This table contains 8 crystals that contain aluminium. Their density, density of states near the Fermi level and mean nearest-neighbour distance were computed with PBEsol in VASP. The mean atomic mass is not a result of the calculations but follows from the chemical formula.

\begin{tabular}{lrrrrr}
\hline
crystal & structure & density (g/cm³) & DOS within 0.2 eV of the Fermi level (states/eV per atom) & mean atomic mass (u) & mean nearest-neighbour distance (Å) \\
\hline
Al3Cu4Ru3 & Pm & 8.30 & 0.49 & 63.83 & 2.50 \\
AlInSb2N4 & P-4m2 & 5.96 & 0.35 & 55.17 & 2.10 \\
TiAl2RuW & I4mm & 8.80 & 0.73 & 77.35 & 2.62 \\
YAl2Ru3 & P6/mmm & 7.46 & 1.27 & 74.35 & 2.61 \\
AlBSbN & Cm & 4.62 & 0.28 & 43.39 & 1.87 \\
TiAl6Co & P-6m2 & 3.59 & 0.42 & 33.59 & 2.50 \\
Sc2Al3Pd3 & P-4m2 & 6.30 & 0.73 & 61.26 & 2.77 \\
Sr5AlIn4 & P4/mmm & 4.87 & 0.56 & 92.44 & 3.44 \\
\hline
\end{tabular}

A larger mean nearest-neighbour distance is in general accompanied by a higher density of states near the Fermi level. The tendency is not followed by Sr5AlIn4 and YAl2Ru3. Although the mean nearest-neighbour distance of Sr5AlIn4 is larger (3.44 Å against 2.61 Å), its density of states near the Fermi level is lower than that of YAl2Ru3 (0.56 states/eV per atom against 1.27 states/eV per atom).